We look at 11 crystals of space group P-6m2. The table gives their mean nearest-neighbour distance, elastic constant C11 and Poisson's ratio. The values were calculated in UPET 0.3.1 with PET-OMat-S. These calculations do not show whether all of these crystals can be made. Some exist only on paper.

| crystal | mean nearest-neighbour distance (Å) | C11 (GPa) | Poisson's ratio |
|---|---|---|---|
| TiTa2Nb2N5 | 2.22 | 580.9 | 0.2279 |
| NbCrN2 | 2.12 | 460.3 | 0.2408 |
| Ta2Nb3P5 | 2.55 | 273.9 | 0.2411 |
| CrMoCN | 2.08 | 552.7 | 0.2434 |
| ScZrInC | 2.53 | 189.3 | 0.2438 |
| TiTa2CN2 | 2.21 | 518.3 | 0.2460 |
| Ta2WCN2 | 2.20 | 598.1 | 0.2578 |
| RuMo3Si4 | 2.49 | 270.1 | 0.2980 |
| ZrHfNi6 | 2.53 | 278.3 | 0.3175 |
| SrAlPt | 2.80 | 98.5 | 0.3770 |
| Ni2AsI | 2.51 | 126.4 | 0.3986 |

Crystals with a higher elastic constant C11 mostly have a smaller mean nearest-neighbour distance. Compare TiTa2Nb2N5 and NbCrN2. The elastic constant C11 is higher for TiTa2Nb2N5, 580.9 GPa against 460.3 GPa. Still, the mean nearest-neighbour distance of TiTa2Nb2N5 is larger, 2.22 Å against 2.12 Å. Take the 5 crystals that contain nitrogen. Their elastic constant C11 is 542.1 GPa on average. The remaining crystals average 206.1 GPa.